We calculated the mean nearest-neighbour distance and work function of 9 films with (010) faces that contain germanium with r2SCAN, using VASP, and collected the results in the table.

| crystal | crystal structure | film | mean nearest-neighbour distance (Å) | work function (eV) |
|---|---|---|---|---|
| TiPtGe2(010) | Pmc2_1 | 12.9 Å | 2.5295 | 4.835 |
| Ge2Sb2Te5(010) | Cm | 9.0 Å | 2.7869 | 4.773 |
| GeSnSb2Te5(010) | Cm | 9.3 Å | 2.8541 | 4.756 |
| CoNiGe2(010) | Pmn2_1 | 10.6 Å | 2.3313 | 4.750 |
| NiPtSiGe(010) | P2_1/m | 3.5 Å | 2.2717 | 4.679 |
| TiGe2(010) | Fddd | 10.7 Å | 2.6063 | 4.675 |
| PdGe(010) | Pnma | 7.1 Å | 2.4596 | 4.547 |
| NiRuSiGe(010) | Pmn2_1 | 11.0 Å | 2.3541 | 4.541 |
| Ca2GeSn(010) | Amm2 | 9.3 Å | 2.8959 | 3.534 |

The largest work function in the table belongs to TiPtGe2(010) (4.835 eV), the smallest to Ca2GeSn(010) (3.534 eV). There is no clear tendency between mean nearest-neighbour distance and work function among these crystals.